The table below gives the maximum gap near the Fermi level and maximum atomic spin moment of 6 point defects in crystals that contain aluminium, calculated with PBE in CP2K.

| crystal | crystal structure | defect | max. gap near the Fermi level (eV) | max. spin moment of an atom (μB) |
|---|---|---|---|---|
| LaYAl2O6 | R32 | Y vacancy, cell of 39 atoms | 4.6 | 0.4 |
| ScAlIn2O6 | R3 | Cd-doped, cell of 40 atoms | 2.0 | 0.1 |
| Al2GaInN4 | Cm | 25% Mg | 1.5 | 0.4 |
| Al2O3 | R3m | 16.7% N, −2% biaxial strain in the (0001) plane | 2.4 | 1.0 |
| ScAlO3 | R32 | 16.7% F | 3.5 | 0.5 |
| GaAlN2 | P3m1 | Ga vacancy (site 3 of 3), cell of 47 atoms | 0.9 | 0.8 |

No clear relationship between the maximum gap near the Fermi level and the maximum atomic spin moment emerges from this table. In terms of maximum gap near the Fermi level, the Y vacancy in LaYAl2O6 (4.6 eV) and the Ga vacancy in GaAlN2 (0.9 eV) mark the two ends of the range.